## A table of band gap and electron affinity for sheets that contain sulfur

Using VASP with r2SCAN+rVV10, the band gap and electron affinity of 9 sheets that contain sulfur were calculated, and they are listed in the following table.

```
crystal            form  band gap (eV)  electron affinity (eV)
ZrHfSn2S8  single layer            1.7                   5.291
Sc2Ge2S5   single layer            1.1                   5.037
GaInS2         2 layers            2.0                   4.494
Al2SeS     single layer            2.3                   3.882
ZrS2           3 layers            1.4                   5.346
HfTiSe2S2      2 layers            0.4                   5.534
WS2            4 layers            1.3                   4.066
CrCoS2Br2  single layer            0.7                   5.684
HfS2       single layer            1.6                   5.065
```

The electron affinity of CrCoS2Br2, 5.684 eV, is the largest value in the table, and that of Al2SeS, 3.882 eV, is the smallest. The electron affinity and the band gap tend to move in opposite directions: a larger electron affinity usually goes with a smaller band gap. ZrHfSn2S8 and WS2 break the pattern. The electron affinity is 5.291 eV for ZrHfSn2S8 and 4.066 eV for WS2, yet the band gap of ZrHfSn2S8, 1.7 eV, is larger than the 1.3 eV of WS2. The comparison of ZrS2 and Sc2Ge2S5 gives one more exception. For ZrS2, the electron affinity is 5.346 eV and the band gap is 1.4 eV, while for Sc2Ge2S5 they are 5.037 eV and 1.1 eV, so here the larger electron affinity comes with a band gap that is larger. For the 3 crystals that contain hafnium, the mean electron affinity comes to 5.297 eV. The remaining crystals have a mean of 4.752 eV.